For 13 crystals that contain oxygen I have put together the band gaps below. None of these numbers are measured. They come from AM05 calculations run in Elk 10.4.9. The crystal structures themselves had been relaxed beforehand with a different method, r2SCAN. The mean atomic mass is fixed by the formula, so it is not something the calculations produced.

```
crystal           structure  mean atomic mass (u)  band gap (eV)
CdO               rock salt                  64.2            0.0
SrAgO2               P4/mmm                  56.9            0.0
Ca3SnO                Pm-3m                  51.0            0.0
SrCuO2               P4/mmm                  45.8            0.0
NaNb4O5F             P4/mmm                  44.9            0.0
HfGe3O8                P2/m                  43.7            1.6
LaAlO3     cubic perovskite                  42.8            3.5
ZrO2               fluorite                  41.1            3.3
TiGe2SnO6             Fm-3m                  40.8            1.8
AlSbO3     cubic perovskite                  39.3            1.1
KNbO3                   R3m                  36.0            2.3
CaTiSO2              P4/mmm                  30.4            0.8
CaO               rock salt                  28.0            3.6
```

The band gap and the mean atomic mass mostly move in opposite directions here, with a larger band gap usually meaning a lower mean atomic mass. Compare LaAlO3 with CaTiSO2: the band gap is 3.5 eV for LaAlO3 and 0.8 eV for CaTiSO2, so LaAlO3 has the larger band gap. Even so, its mean atomic mass of 42.8 u is higher than the 30.4 u of CaTiSO2.